# Antimony-doped crystals that contain carbon: change in volume per atom, distance to the site's neighbours and density of states near the Fermi level

The table lists the change in volume per atom, distance to the site's neighbours and density of states near the Fermi level of 7 antimony-doped crystals that contain carbon, calculated with PBE in GPAW 26.7.0.

| crystal | crystal structure | defect | change in volume (%) | mean distance to neighbours (Å) | DOS within 0.4 eV of the Fermi level (states/eV per atom) |
|---|---|---|---|---|---|
| Si3Ge3C2 | R3m | Sb-doped, cell of 32 atoms | 3.6 | 2.46 | 0.15 |
| Si2Ge3C | P3m1 | Sb-doped, cell of 24 atoms | 3.3 | 2.57 | 0.17 |
| SiGe2C | P3m1 | Sb-doped, cell of 36 atoms | 1.9 | 2.19 | 0.19 |
| Si2GeC | P-4m2 | Sb-doped, cell of 32 atoms | 1.8 | 2.49 | 0.16 |
| Si2Ge2C | R3m | Sb-doped, cell of 30 atoms | 1.8 | 2.58 | 0.19 |
| GeSn2C | P3m1 | Sb-doped, cell of 36 atoms | 1.7 | 2.78 | 0.26 |
| Si2GeSnC2 | I-4m2 | Sb-doped, cell of 30 atoms | 0.2 | 2.17 | 0.13 |

Crystals with a larger distance to the site's neighbours mostly have a higher density of states near the Fermi level. Sb-doped Si2GeC runs against this: its distance to the site's neighbours is larger than that of Sb-doped SiGe2C (2.49 Å against 2.19 Å), but its density of states near the Fermi level is lower (0.16 states/eV per atom against 0.19 states/eV per atom). Sb-doped SiGe2C (2.19 Å) and Sb-doped Si2GeSnC2 (2.17 Å) nearly match in distance to the site's neighbours. In density of states near the Fermi level they differ clearly, 0.19 states/eV per atom against 0.13 states/eV per atom. The density of states near the Fermi level ranges from 0.13 states/eV per atom for Sb-doped Si2GeSnC2 to 0.26 states/eV per atom for Sb-doped GeSn2C.